Calculated work function, mean nearest-neighbour distance and surface energy of films that contain zinc

For this report I calculated the work function, mean nearest-neighbour distance and surface energy of 9 films that contain zinc, using LDA in SIESTA, and the results are gathered in the table below.

```
crystal         crystal structure    film  work function (eV)  mean nearest-neighbour distance (Å)  surface energy (J/m²)
ZnSnN2(11-20)               P-6m2   7.3 Å                 4.7                                2.048                   1.25
LiZn(001)                   Fd-3m   5.9 Å                 2.9                                2.534                   1.35
ZnNiS4(010)                P2_1/c  11.4 Å                 4.9                                2.176                   0.56
ZnSiSb2(11-20)               P3m1   6.5 Å                 4.9                                2.547                   0.46
ZnCdPt2(110)               P4/mmm   8.2 Å                 4.6                                2.616                   2.08
ZnSnSb2(11-20)                R3m   6.7 Å                 4.9                                2.686                   0.62
Li2ZnGe(110)                F-43m   6.5 Å                 4.1                                2.538                   1.05
Hf4ZnSn(010)                 C2/m   7.3 Å                 3.5                                2.847                   2.21
Zn2Ni3Sn2(001)               C2/m   9.4 Å                 4.3                                2.406                   1.78
```

Crystals whose work function is larger mostly turn out to have a lower surface energy. One exception concerns ZnCdPt2(110) and LiZn(001). The work function is larger for ZnCdPt2(110) (4.6 eV) than for LiZn(001) (2.9 eV), while the surface energy of ZnCdPt2(110), at 2.08 J/m², is higher than that of LiZn(001), at 1.35 J/m².